### Calculated density, mean nearest-neighbour distance, formation energy and band gap for crystals of space group R3m that contain oxygen

Using VASP at the rev-vdW-DF2 level, we have calculated the density, mean nearest-neighbour distance, formation energy and band gap of 8 crystals of space group R3m that contain oxygen, and the table below sets them side by side.

```
crystal	density (g/cm³)	mean nearest-neighbour distance (Å)	formation energy (eV/atom)	band gap (eV)
TaPb3PO8	8.164	1.871	-2.05	2.81
MgGeO3	3.791	1.924	-1.84	0.00
ZnSnO3	6.375	2.050	-1.55	0.00
GaInO2	5.522	1.984	-1.43	0.00
ZnGeO3	5.198	1.930	-1.43	0.00
Bi2SO2	8.287	2.490	-0.90	1.12
Sb2TeO2	6.648	2.496	-0.65	0.31
As2TeO2	6.022	2.372	-0.42	0.29
```

In most cases, a crystal with a larger band gap also has a higher density, though this should be read as a tendency rather than a strict rule. TaPb3PO8 is one case that doesn't fit. Its band gap of 2.81 eV is larger than the 1.12 eV of Bi2SO2. Its density of 8.164 g/cm³ is lower than the 8.287 g/cm³ of Bi2SO2.